## Point defects in crystals that contain molybdenum: change in volume per atom and distance to the site's neighbours

What follows is a table of 13 point defects in crystals that contain molybdenum. The change in volume per atom and distance to the site's neighbours given for each were calculated in CP2K 2026.2 with rev-vdW-DF2.

| crystal | crystal structure | defect | change in volume (%) | mean distance to neighbours (Å) |
|---|---|---|---|---|
| WMoS4 | P-6m2 | P-doped, −1% biaxial strain in the (0001) plane, cell of 24 atoms | −1.527 | 2.41 |
| TaMoSe2S2 | R3m | P-doped, cell of 24 atoms | −1.121 | 2.45 |
| TaMo3S8 | Pmm2 | P-doped, cell of 24 atoms | −0.121 | 2.46 |
| TaMoS4 | P-6m2 | Cl-doped, cell of 24 atoms | 0.156 | 2.55 |
| Mo6SbS8 | R-3 | 12.5% Cl | 2.127 | 2.57 |
| WMoSe3S | P3m1 | 25% Nb | 0.655 | 2.59 |
| MoS2 | R3m | In-doped, cell of 36 atoms | 2.203 | 2.60 |
| ZrMoTe4 | P-6m2 | 2.78% Br | −0.196 | 2.69 |
| ReMoSeS3 | Pm | 16.7% Cl | 1.833 | 2.75 |
| Pt2WMo | Pmm2 | 25% Au | 1.474 | 2.81 |
| WMoTeSe3 | P-3m1 | 25% In | 2.332 | 2.91 |
| WMoTe3Se | Pm | 16.7% Bi | 0.346 | 2.93 |
| WMoTe4 | P-3m1 | Bi-doped, cell of 36 atoms | 3.086 | 3.07 |

Crystals with a larger distance to the site's neighbours tend to have a larger change in volume per atom as well, though the rule is not without exceptions. Exceptions exist, and WMoTe3Se with 16.7% Bi and In-doped MoS2 provide one. Although WMoTe3Se with 16.7% Bi has the larger distance to the site's neighbours of the two, 2.93 Å against 2.60 Å, its change in volume per atom of 0.346 % is smaller than that of In-doped MoS2, 2.203 %.